The table lists band gaps for 8 crystals of space group P3m1 that contain sulfur, calculated with PBE0@PBE in GPAW 26.7.0. Geometry came from a prior PBE relaxation. The mass column is derived from the formula alone. Calculations of this kind leave open whether each crystal can be made. Some of them exist only on paper.

| crystal | mean atomic mass (u) | band gap (eV) |
|---|---|---|
| MgZn7S8 | 46.15 | 4.1 |
| Zn4TeSe2S | 72.39 | 1.9 |
| Mg3Se2S | 43.82 | 4.2 |
| Mg3HgSeS3 | 56.08 | 2.3 |
| Zn5CdS6 | 52.64 | 3.3 |
| CaBe2CS | 20.43 | 2.8 |
| CdHgS2 | 94.28 | 1.7 |
| BeCd2SeS2 | 62.82 | 2.6 |

Band gap ranges from 1.7 eV for CdHgS2 to 4.2 eV for Mg3Se2S. A higher mean atomic mass generally goes with a smaller band gap, though not in every case. MgZn7S8 and CaBe2CS break the pattern. Mean atomic mass: 46.15 u for MgZn7S8, 20.43 u for CaBe2CS. Band gap: 4.1 eV for MgZn7S8, 2.8 eV for CaBe2CS, so the band gap of MgZn7S8 is larger. Mean band gap: 3.5 eV for the 3 crystals that contain magnesium, 2.5 eV for the rest.